# Volume per atom and net spin moment per atom for a set of crystals of three elements

Each row gives the calculated volume per atom and net spin moment per atom of one of 15 crystals of three elements (PBE, SIESTA).

| crystal | volume per atom (Å³) | net moment per atom (μB) |
|---|---|---|
| CoRhIr2 (C2/m) | 13.64 | 0.5 |
| Fe2Co3Ni3 (P-4m2) | 11.07 | 1.5 |
| Zr2VN3 (I4/mmm) | 11.43 | 0.0 |
| MnPbO3 (R3c) | 11.73 | 0.6 |
| GaCuO2 (P3m1) | 12.67 | 0.0 |
| V2ZnO4 (I4_1/amd) | 10.74 | 0.0 |
| SrCoO3 (cubic perovskite) | 11.34 | 0.5 |
| BaCrS2 (P4/nmm) | 24.40 | 1.0 |
| CoNi2Pt (Pmm2) | 12.35 | 0.9 |
| K2MoCl6 (Fm-3m) | 26.64 | 0.2 |
| MnPtF6 (R-3) | 13.89 | 0.6 |
| TiAlO3 (R3c) | 9.79 | 0.2 |
| Ta2CoRu (P4/mmm) | 15.31 | 0.4 |
| TaVSe5 (I4mm) | 37.94 | 0.1 |
| CoNiCu2 (Pmm2) | 11.41 | 0.5 |

The 3 crystals that contain nickel average 1.0 μB in net spin moment per atom, the others 0.3 μB. In this table, net spin moment per atom and volume per atom show no clear relation.